Computed maximum gap near the Fermi level and defect formation energy of point defects in crystals that contain tellurium

For 20 point defects in crystals that contain tellurium we compute the maximum gap near the Fermi level and defect formation energy with PBEsol in VASP. The table gives the values.

```
crystal,crystal structure,defect,max. gap near the Fermi level (eV),defect formation energy (eV)
Ca4Te3Se,Pm-3m,"Ca vacancy (next to 6 Te), cell of 31 atoms",1.5,5.389
Zn6Te2SeS3,Pmm2,"S vacancy (site 1 of 3), cell of 23 atoms",1.2,3.245
Zn2Cd2TeSe3,P3m1,"Cd vacancy (next to 4 Se), cell of 31 atoms",0.8,2.797
Zn4TeSe2S,P-42m,"Zn interstitial, cell of 33 atoms",0.9,2.782
ZnBeTeSe,Pmm2,"Te interstitial, cell of 33 atoms",1.4,2.696
MgZn2Te3,P-4m2,"Zn vacancy (site 2 of 2), cell of 23 atoms",1.3,2.418
Cd4TeSeS2,Pm,"Cd-on-Te antisite, cell of 32 atoms",0.6,2.387
CsGaTe2,C2/c,"Te vacancy (site 5 of 5), cell of 31 atoms",1.1,2.179
ZnTe,wurtzite,"Zn vacancy, cell of 35 atoms",1.3,2.128
Mg2CdHgTe4,Pm,"Te-on-Hg antisite, cell of 32 atoms",0.7,1.700
ScBiTe2Se,–,"Bi vacancy, sheet, cell of 19 atoms",0.6,1.617
Na2Zn3Te4,P-43m,"Na vacancy (site 1 of 2), cell of 35 atoms",0.9,1.615
MgCd3Te2Se2,Pm,"Te interstitial, cell of 33 atoms",0.5,1.464
ScBiSb2Te6,–,"Te vacancy (site 2 of 6), sheet, cell of 19 atoms",0.3,1.446
Sb2Te2Se,–,"Se vacancy, sheet, cell of 34 atoms",0.3,1.430
Bi4P2Te5Se,P3m1,"Bi vacancy (site 2 of 4), cell of 35 atoms",0.2,1.381
PbTe,rock salt,"H interstitial, cell of 33 atoms",0.4,1.308
Ge2TeS,Cm,"Te-on-S antisite (site 1 of 2), cell of 32 atoms",0.3,0.555
Ge3Sn3TeSe5,P3m1,"Ge-on-Sn antisite (site 2 of 3), cell of 36 atoms",0.2,0.384
BiSbTe2Se,–,"Se-on-Te antisite (site 1 of 4), sheet, cell of 20 atoms",0.7,-0.167
```

The largest value of the defect formation energy belongs to the Ca vacancy in Ca4Te3Se (5.389 eV) and the smallest to the Se-on-Te antisite in BiSbTe2Se (−0.167 eV). The defect formation energy and the maximum gap near the Fermi level tend to move together: where the defect formation energy is higher, the maximum gap near the Fermi level is usually larger too. A case that does not fit is the comparison of the Te vacancy in ScBiSb2Te6 (defect formation energy 1.446 eV, maximum gap near the Fermi level 0.3 eV) with the Se-on-Te antisite in BiSbTe2Se (defect formation energy −0.167 eV, maximum gap near the Fermi level 0.7 eV), where the higher defect formation energy is accompanied by a smaller maximum gap near the Fermi level. Another exception concerns the Cd vacancy in Zn2Cd2TeSe3 and the Zn vacancy in ZnTe. The defect formation energy of the Cd vacancy in Zn2Cd2TeSe3 reaches 2.797 eV, while that of the Zn vacancy in ZnTe is 2.128 eV, but the maximum gap near the Fermi level of the Cd vacancy in Zn2Cd2TeSe3 is smaller at 0.8 eV compared with 1.3 eV for the Zn vacancy in ZnTe. For the 3 crystals that contain antimony, the mean defect formation energy is 0.903 eV, compared with 2.120 eV for the rest. All defects carry no charge. Their energies assume that atoms are exchanged with the pure elements.